Results for crystals that contain magnesium: minimum direct gaps

Calculated minimum direct gaps are given for 11 crystals that contain magnesium. The calculations used PBE+D3(BJ) and were run in ABINIT 10.8.3. Structures were taken from a prior relaxation with PBE. The column of mean atomic mass is included for reference and is determined by composition alone.

| crystal | mean atomic mass (u) | minimum direct gap (eV) |
|---|---|---|
| MgSiO3 (C2/c) | 20.08 | 4.7 |
| Mg3ZnO4 (Pm-3m) | 25.29 | 3.2 |
| MgZnO2 (P3m1) | 30.42 | 1.5 |
| MgZn2O3 (P3m1) | 33.84 | 1.3 |
| Mg2SeS (P3m1) | 39.91 | 2.7 |
| MgZn2S3 (P3m1) | 41.87 | 2.2 |
| MgCdSn2O6 (R3) | 47.01 | 1.7 |
| MgZn2Se3 (P3m1) | 65.33 | 1.4 |
| Ca2Mg4Bi3As (Cm) | 87.92 | 0.5 |
| MgZn2Te3 (P3m1) | 89.64 | 1.2 |
| Mg2HgTe2Se (I-4m2) | 97.23 | 0.7 |

MgSiO3 has the largest minimum direct gap in this set (4.7 eV). The smallest value is that of Ca2Mg4Bi3As (0.5 eV). There is a tendency for the mean atomic mass to be lower in crystals whose minimum direct gap is larger, with some exceptions. A counterexample is MgCdSn2O6 against MgZn2O3: its minimum direct gap is larger (1.7 eV against 1.3 eV), but its mean atomic mass of 47.01 u is higher than the 33.84 u of MgZn2O3. The same inconsistency appears for Mg2SeS relative to MgZnO2. Mg2SeS has the larger minimum direct gap (2.7 eV vs. 1.5 eV), whereas its mean atomic mass is higher (39.91 u vs. 30.42 u). No monotonic change of the minimum direct gap is found in the series MgZn2O3 1.3 eV, MgZn2S3 2.2 eV, MgZn2Se3 1.4 eV, MgZn2Te3 1.2 eV.